**Point defects in crystals that contain selenium: change in volume per atom and distance to the site's neighbours**

This table summarizes change in volume per atom and distance to the site's neighbours of 10 point defects in crystals that contain selenium, as computed at the SevenNet-l3i5+D3(BJ) level with SevenNet.

| crystal | crystal structure | defect | change in volume (%) | mean distance to neighbours (Å) |
|---|---|---|---|---|
| WMoSe2S2 | Pm | 25% N | −1.77 | 2.05 |
| Ga4Se3S | P3m1 | 6.25% Si | −0.87 | 2.39 |
| SbAs5Te7Se2 | P3m1 | P-doped, cell of 45 atoms | −0.65 | 2.46 |
| GaSe | P-6m2 | 6.25% Ge | −0.36 | 2.48 |
| GaIn3TeSe3 | P3m1 | Sb-doped, cell of 32 atoms | −0.22 | 2.64 |
| Mo4Te4Se3S | P3m1 | Sb-doped, cell of 36 atoms | −0.07 | 2.74 |
| Mo2TeSe3 | P-3m1 | Sb-doped, cell of 36 atoms | −0.06 | 2.74 |
| Ga3InSe4 | P3m1 | 6.25% Sb, −1% biaxial strain in the (0001) plane | 0.81 | 2.81 |
| In4TeSe2S | P3m1 | Bi-doped, cell of 32 atoms | 1.97 | 2.90 |
| Hf2Se3S | P-3m1 | Bi-doped, cell of 36 atoms | 1.39 | 3.09 |

With 3.09 Å, the distance to the site's neighbours of Bi-doped Hf2Se3S is the largest in the set. At the other end, WMoSe2S2 with 25% N has 2.05 Å. The data show a tendency for change in volume per atom to be larger where distance to the site's neighbours is larger. This does not hold for Bi-doped Hf2Se3S and Bi-doped In4TeSe2S: Bi-doped Hf2Se3S has the larger distance to the site's neighbours (3.09 Å against 2.90 Å), but its change in volume per atom is smaller (1.39 % against 1.97 %).